**Crystals that contain aluminium: elastic constant C11, transverse speed of sound and Young's modulus**

Below you will find 11 crystals that contain aluminium with their elastic constant C11, transverse speed of sound and Young's modulus, all of them computed with SevenNet-l3i5 in SevenNet.

| crystal | C11 (GPa) | transverse speed of sound (km/s) | Young's modulus (GPa) |
|---|---|---|---|
| TiAlN2 (P-4m2) | 318.95 | 4.292 | 184 |
| BaZrAl2O6 (P4/mmm) | 277.75 | 4.258 | 267 |
| ZnAl4CdO8 (F-43m) | 241.71 | 3.970 | 198 |
| TiAl6Co6 (P6/mmm) | 264.56 | 3.545 | 186 |
| CsAlSiO4 (P6_3) | 110.64 | 3.494 | 108 |
| Al5Co (I4/mcm) | 134.16 | 3.135 | 91 |
| TaAlFe2 (Heusler) | 327.27 | 2.669 | 201 |
| NaAlSi (P4/nmm) | 59.64 | 2.645 | 38 |
| Ta6AlSi (Pm-3) | 304.66 | 2.231 | 182 |
| AlMo3 (Fm-3m) | 268.19 | 2.024 | 99 |
| Al4NiRu (R-3m) | 115.56 | 2.003 | 52 |

Of all the crystals here, BaZrAl2O6 has the highest Young's modulus (267 GPa), while NaAlSi has the lowest (38 GPa). On the whole, the elastic constant C11 tends to be higher where the Young's modulus is higher. Compare ZnAl4CdO8 and Ta6AlSi: the Young's modulus is higher for ZnAl4CdO8 (198 GPa, against 182 GPa), but the elastic constant C11 is lower (241.71 GPa, against 304.66 GPa). BaZrAl2O6 and TiAlN2 go against the tendency as well: BaZrAl2O6 has the higher Young's modulus (267 GPa against 184 GPa), yet its elastic constant C11 of 277.75 GPa is lower than the 318.95 GPa of TiAlN2.